### Crystals that contain fluorine: minimum direct gap and effective hole mass

The table below lists the minimum direct gap and effective hole mass of 11 crystals that contain fluorine, as calculated with r2SCAN in GPAW. The mean atomic mass given in the table is not a result of the calculations but follows directly from the formula.

```
crystal	structure	minimum direct gap (eV)	mean atomic mass (u)	hole mass (mₑ)
SrF2	fluorite	7.7	42	2.3
KAlF4	I-4m2	7.5	24	3.6
CsKH2F4	I422	7.3	31	3.2
Rb2KInF6	Fm-3m	6.4	44	2.2
RbZn2BO3F2	R32	4.5	35	2.0
CdF2	fluorite	4.2	50	2.8
Na3ScI4F2	I4/mmm	3.1	66	1.9
TlF	rock salt	2.3	112	0.5
CaMgNF	I-4m2	1.6	24	0.9
Tl2SnPbF6	P4/mmm	0.9	85	0.3
Ca2AsF	P-3m1	0.4	44	0.3
```

- The minimum direct gap is largest for SrF2, at 7.7 eV, and smallest for Ca2AsF, at 0.4 eV.
- Crystals with a larger minimum direct gap tend, on the whole, to have a larger effective hole mass as well.
- SrF2 departs from this tendency. Its minimum direct gap is larger than that of CsKH2F4 (7.7 eV against 7.3 eV), yet its effective hole mass is smaller (2.3 mₑ against 3.2 mₑ).
- A mean minimum direct gap of 7.1 eV is found for the 3 crystals that contain potassium, as against 3.1 eV for the rest of the table.

Calculations such as these do not indicate whether all of the crystals can be made. Certain of them exist solely on paper.